**Calculated band gap, ionisation energy and electron affinity, films that contain oxygen**

We calculate band gap, ionisation energy and electron affinity for 11 films that contain oxygen with PBE+D3, running VASP 6.6.1, and list the results below. We take structures that were relaxed beforehand with PBEsol, not with the method of these calculations.

```
crystal         crystal structure    film  band gap (eV)  ionisation energy (eV)  electron affinity (eV)
Al2O3(100)                   C2/m  17.2 Å            4.3                     6.8                    2.50
SiO2(001)                P4_12_12   5.3 Å            3.4                     7.8                    4.40
CdSO4(100)                 Pmn2_1  13.0 Å            3.0                     7.6                    4.59
SiGeO4(110)                I4_1md   8.6 Å            3.0                     8.5                    5.52
Ga2O3(100)                   C2/m  17.9 Å            2.2                     7.0                    4.77
GeO2(100)                  rutile   8.9 Å            2.2                     8.4                    6.16
GaInO3(0001)                  R-3  18.8 Å            1.8                     6.2                    4.41
CaSb2O6(11-20)              P-31m   7.9 Å            1.7                     7.1                    5.41
Ba2PbO4(001)               I4/mmm  13.3 Å            1.6                     4.0                    2.40
Zn3CdO4(11-20)               P3m1   8.2 Å            1.0                     5.8                    4.85
Cu2O(111)                   Pn-3m  12.2 Å            0.5                     4.7                    4.24
```

Among these crystals, Al2O3(100) shows the largest band gap (4.3 eV), while Cu2O(111) shows the smallest (0.5 eV). We see a general tendency for a larger band gap to go with a higher ionisation energy. Al2O3(100) and GeO2(100) do not fit the tendency. With the larger band gap (4.3 eV against 2.2 eV), Al2O3(100) still has the lower ionisation energy (6.8 eV against 8.4 eV).